### Summary of static permittivity and refractive index for crystals that contain gallium

Below are the static permittivity and refractive index of 9 crystals that contain gallium, as calculated using r2SCAN+D3(BJ)-ATM in the unnamed code.

| crystal | static relative permittivity | long-wavelength refractive index |
|---|---|---|
| Ga2SbP (I-42d) | 14 | 3.5 |
| CaGaAsO (P6_3mc) | 13 | 2.6 |
| Ga2AsP (I-42d) | 12 | 3.2 |
| Ga3AsP2 (Imm2) | 12 | 3.1 |
| GaP (zinc blende) | 11 | 3.1 |
| ZnGa2O4 (spinel) | 10 | 2.0 |
| AlGaCu2O4 (R-3m) | 9 | 2.3 |
| AgGaS2 (I-42d) | 9 | 2.5 |
| AlGaI6O18 (P3) | 8 | 2.0 |

The data suggest that the static permittivity is generally higher for crystals with a higher refractive index. Compare Ga2AsP with CaGaAsO: refractive index 3.2 against 2.6, static permittivity 12 against 13. Here the higher refractive index comes with a lower static permittivity, contrary to the tendency. Averaged over the 4 crystals that contain phosphorus, the refractive index is 3.2. For the others the mean is 2.3.